# Crystals that contain tantalum and their calculated Fermi velocities

For 11 crystals that contain tantalum, the Fermi velocities were calculated with SCAN, using VASP, and the results are collected in the table. The geometries come from a prior relaxation with PBEsol, a method other than the one used for the properties. Unlike the other columns, the mean atomic mass needs no calculation. It is fixed by the chemical formula.

| crystal | structure | mean Fermi velocity (×10⁵ m/s) | mean atomic mass (u) |
|---|---|---|---|
| TiTa | WC type | 3.53 | 114.4 |
| TaNbW2 | P2/m | 6.19 | 160.4 |
| TaSi | Cmmm | 8.63 | 104.5 |
| ScTaGa2 | Pmmm | 4.58 | 91.3 |
| TiTa | P-3m1 | 3.13 | 114.4 |
| TaSi2 | P6/mmm | 9.44 | 79.0 |
| TaNbP2 | P3m1 | 2.21 | 84.0 |
| ScZrTaV | Pmm2 | 3.32 | 92.0 |
| HfTaN2 | P-6m2 | 5.06 | 96.9 |
| TaVSi2 | Pmm2 | 4.57 | 72.0 |
| TiTaGe2 | Cmmm | 4.84 | 93.5 |

The Fermi velocity and the mean atomic mass show no clear relation in this table.